# Crystals that contain tin: calculated band gap, mean nearest-neighbour distance and bulk modulus

The following table gathers calculated values of the band gap, mean nearest-neighbour distance and bulk modulus for 6 crystals that contain tin. All of them come from BEEF-vdW calculations carried out in VASP 6.6.1.

| crystal | band gap (eV) | mean nearest-neighbour distance (Å) | bulk modulus (GPa) |
|---|---|---|---|
| MgSnPbTe3 (P3m1) | 0.27 | 3.1461 | 38.6 |
| MgSnPbS3 (P3m1) | 0.44 | 2.8250 | 56.8 |
| FeSn (CsCl type) | 0.00 | 2.7172 | 137.5 |
| Fe2CoSn (F-43m) | 0.00 | 2.6011 | 148.3 |
| SnO2 (I-42d) | 2.21 | 1.9774 | 14.8 |
| MgSn3C4N8 (R-3m) | 1.00 | 1.5437 | 62.8 |

Of the crystals in the table, Fe2CoSn has the highest bulk modulus, at 148.3 GPa, and SnO2 the lowest, at 14.8 GPa. The bulk modulus and the band gap broadly run against each other: where the bulk modulus is higher, the band gap is usually smaller. One exception is MgSn3C4N8: its bulk modulus of 62.8 GPa is higher than that of MgSnPbTe3 (38.6 GPa), but its band gap, 1.00 eV, is larger than the 0.27 eV of MgSnPbTe3. Averaged over the 3 crystals that contain magnesium, the bulk modulus is 52.7 GPa, compared with 100.2 GPa for the remaining ones.